Crystals of space group P4/mmm, density and mean nearest-neighbour distance

This table holds the calculated density and mean nearest-neighbour distance of 11 crystals of space group P4/mmm. The calculations were done in SevenNet at the SevenNet-l3i5+D3(BJ) level. The mean atomic mass in the table is not a calculated result. It follows directly from the formula.

```
crystal    density (g/cm³)  mean nearest-neighbour distance (Å)  mean atomic mass (u)
BaSrHf2O6            7.879                                2.237                 67.79
ZrTiPb2O6            7.961                                2.156                 64.95
BaCaHf2O6            7.424                                2.221                 63.04
BaSrZr2O6            5.631                                2.266                 50.34
Sr2HfTiO6            6.353                                2.150                 49.76
Sr2ScTaO6            6.150                                2.139                 49.71
BaSrTi2O6            5.561                                2.132                 41.67
SrCaZr2O6            4.692                                2.250                 40.61
LaYAl2O6             5.987                                2.017                 37.78
LiGaO2               5.370                                1.918                 27.17
NaN3                 2.019                                1.557                 16.25
```

On the whole, a higher mean atomic mass tends to come with a larger mean nearest-neighbour distance. This does not hold for ZrTiPb2O6 and SrCaZr2O6. The mean atomic mass of ZrTiPb2O6 is higher (64.95 u against 40.61 u), but its mean nearest-neighbour distance of 2.156 Å is smaller than the 2.250 Å of SrCaZr2O6. A further case that runs against the tendency: BaSrHf2O6 has a higher mean atomic mass than BaSrZr2O6 (67.79 u and 50.34 u), and still its mean nearest-neighbour distance is smaller, at 2.237 Å compared with 2.266 Å for BaSrZr2O6. Stepping down the group in BaSrTi2O6 2.132 Å, BaSrZr2O6 2.266 Å, BaSrHf2O6 2.237 Å, the mean nearest-neighbour distance goes up at some steps and down at others. Of all crystals here, NaN3 comes out with the smallest mean nearest-neighbour distance, 1.557 Å. At the other end is BaSrZr2O6, with 2.266 Å.